# Calculated density, mean nearest-neighbour distance, formation energy and band gap for crystals of three elements

This table holds the calculated density, mean nearest-neighbour distance, formation energy and band gap of 6 crystals of three elements. The calculations were done in SIESTA at the PBE+D3+SOC level.

```
crystal        density (g/cm³)  mean nearest-neighbour distance (Å)  formation energy (eV/atom)  band gap (eV)
HgCdTe2 (R3m)             6.90                                2.808                     −0.2247          0.000
HgCdSe2 (R3m)             6.89                                2.638                     −0.4311          0.000
CdHgS2 (R3m)              6.27                                2.527                     −0.6489          0.414
Mg2PI (P3m1)              3.37                                2.660                     −0.9207          1.932
Mg2PBr (P3m1)             2.85                                2.583                     −1.0676          1.873
Mg2PCl (P3m1)             2.19                                2.519                     −1.1558          1.758
```

Of all crystals here, Mg2PCl comes out with the lowest density, 2.19 g/cm³. At the other end is HgCdTe2, with 6.90 g/cm³. Here the density and the formation energy put the crystals in the very same order.